This table contains 9 films with (111) faces. Their work function and density of states near the Fermi level were computed in VASP with PBEsol. The structures used here had been relaxed beforehand with PBE.

```
crystal       crystal structure                     film  work function (eV)  DOS within 0.2 eV of the Fermi level (states/eV per atom)
Fe(111)                     bcc                    9.0 Å               3.976                                                      1.141
ZrIr3(111)                    –   9 Å, Ir at the surface               4.848                                                      1.131
NbZn3(111)           Cu3Au type                    4.5 Å               4.290                                                      0.886
CoSi2(111)                    –  12 Å, Si at the surface               5.050                                                      0.535
Ga2Au(111)         antifluorite                   14.3 Å               4.298                                                      0.397
Cu3Pt(111)           Cu3Au type                    8.6 Å               5.085                                                      0.375
LiZn(111)                     –  14 Å, Li at the surface               2.976                                                      0.341
Ag(111)                     fcc                    9.6 Å               4.620                                                      0.310
Sr2CoH6(111)              Fm-3m                   12.9 Å               1.219                                                      0.195
```

In this set, the density of states near the Fermi level and the work function appear to be unrelated. The smallest work function was calculated for Sr2CoH6(111) and the largest for Cu3Pt(111), with values of 1.219 eV and 5.085 eV respectively.